## Calculated formation energy, minimum direct gap and lattice parameter a of crystals of space group Pm-3m that contain chlorine

The following table gives formation energy, minimum direct gap and lattice parameter a for 6 crystals of space group Pm-3m that contain chlorine. Each value is a calculated one. The method is PBE, and the program is CP2K 2026.2.

| crystal | formation energy (eV/atom) | minimum direct gap (eV) | a (Å) |
|---|---|---|---|
| Ba3CaCl8 | -2.533 | 4.7 | 7.25 |
| Rb4Br3Cl | -1.877 | 4.3 | 6.96 |
| K4Br3Cl | -1.874 | 4.4 | 6.63 |
| Na4Br3Cl | -1.697 | 4.2 | 5.96 |
| Li4Br3Cl | -1.667 | 5.1 | 5.43 |
| Ag4Br3Cl | -0.408 | 2.6 | 5.78 |

There is an inverse trend between the formation energy and the lattice parameter a. Crystals with a higher formation energy mostly show a smaller lattice parameter a. An exception is Ag4Br3Cl. Its formation energy of -0.408 eV/atom is higher than the -1.667 eV/atom of Li4Br3Cl. Its lattice parameter a of 5.78 Å is larger than the 5.43 Å of Li4Br3Cl. The smallest lattice parameter a belongs to Li4Br3Cl (5.43 Å). The largest belongs to Ba3CaCl8 (7.25 Å).